The table below lists the Fermi velocity and mean nearest-neighbour distance of 12 crystals that contain cobalt, as calculated with PBEsol in GPAW. The mean atomic mass is not a result of the calculations but follows directly from the chemical formula.

| crystal | structure | mean Fermi velocity (×10⁵ m/s) | mean nearest-neighbour distance (Å) | mean atomic mass (u) |
|---|---|---|---|---|
| HfCoAs | half-Heusler | 1.266 | 2.5371 | 104 |
| TiAlCoNi | Pmmm | 3.352 | 2.4862 | 48 |
| Co2Cu | P-3m1 | 3.778 | 2.4207 | 60 |
| HfCoSi | half-Heusler | 1.721 | 2.4841 | 89 |
| CoRuSiGe | P4mm | 2.358 | 2.3681 | 65 |
| NbCo2Ru | P4/mmm | 3.290 | 2.6036 | 78 |
| ZnCo | WC type | 2.629 | 2.5309 | 62 |
| AlCo | P4/nmm | 2.668 | 2.4003 | 43 |
| Co2NiRh | P4/mmm | 2.740 | 2.4842 | 70 |
| CoNi3 | I4/mmm | 2.604 | 2.4464 | 59 |
| AlCo2Ni | Pmmm | 2.044 | 2.4581 | 51 |
| CoAg | P3m1 | 4.782 | 2.5290 | 83 |

The values of the mean atomic mass and the Fermi velocity vary independently of each other in this table, as far as can be seen. The extremes of the Fermi velocity in this set are CoAg, at 4.782 ×10⁵ m/s, and HfCoAs, at 1.266 ×10⁵ m/s, the former being the highest and the latter the lowest.